Computed net spin moments per atom in a set of crystals that contain nickel

The table below lists net spin moments per atom for 10 crystals that contain nickel, calculated with r2SCAN in VASP. Structural relaxation had been carried out earlier with PBE+U, not with the method of these calculations. Mean atomic masses follow from the formulas alone and are not part of the computed results.

```
crystal            net moment per atom (μB)  mean atomic mass (u)
K2NaNi2O4 (C2/c)                      0.111                  31.4
Sr4Ni6WO16 (Fmm2)                     0.000                  42.3
Mg2FeNi3O8 (R-3m)                     0.571                  29.2
BaNiF4 (Cmc2_1)                       0.000                  45.3
Ni2TeSe2O8 (C2/c)                     0.000                  40.8
CsNiAgO2 (Cccm)                       0.000                  66.3
NaHf2NiF11 (C2/m)                     0.133                  43.2
CsNi2F5 (Imma)                        0.000                  43.2
NaNiNO4 (Pnma)                        0.286                  22.8
Al4NiO7 (Cmcm)                        0.167                  23.2
```

The data indicate that a smaller net spin moment per atom is usually found alongside a higher mean atomic mass. One departure from this concerns NaHf2NiF11 and Ni2TeSe2O8. Although the mean atomic mass of NaHf2NiF11 is higher, at 43.2 u against 40.8 u, its net spin moment per atom is larger, at 0.133 μB against 0.000 μB.